**The substitution energy, change in volume per atom and distance to the site's neighbours of silicon-doped crystals that contain arsenic, calculated**

This table holds substitution energy, change in volume per atom and distance to the site's neighbours of 6 silicon-doped crystals that contain arsenic, all worked out by calculation in VASP 6.6.1 with PBEsol.

\begin{tabular}{lrrrrr}
\hline
crystal & crystal structure & defect & substitution energy (eV) & change in volume (\%) & mean distance to neighbours (Å) \\
\hline
GaInSbAs & P3m1 & Si-doped, cell of 36 atoms & 1.1 & 0.2 & 2.5308 \\
GaAlAs2 & P3m1 & Si-doped, cell of 36 atoms & 1.6 & 0.0 & 2.4069 \\
Ga2AsP & R3m & Si-doped, cell of 32 atoms & 1.3 & -0.3 & 2.3724 \\
Al5SbAs4 & R3m & Si-doped, cell of 40 atoms & 1.6 & -0.3 & 2.4909 \\
GaIn2As3 & P3m1 & Si-doped, cell of 36 atoms & 1.4 & -0.4 & 2.5385 \\
Ga2InAs3 & Imm2 & Si-doped, cell of 30 atoms & 1.3 & -0.4 & 2.4330 \\
\hline
\end{tabular}

At the top of the range in distance to the site's neighbours stands Si-doped GaIn2As3, with 2.5385 Å. At the bottom stands Si-doped Ga2AsP, with 2.3724 Å. The change in volume per atom and the distance to the site's neighbours appear unrelated across this table.

Each defect is neutral, and its energy assumes that atoms come from or go to the pure elements.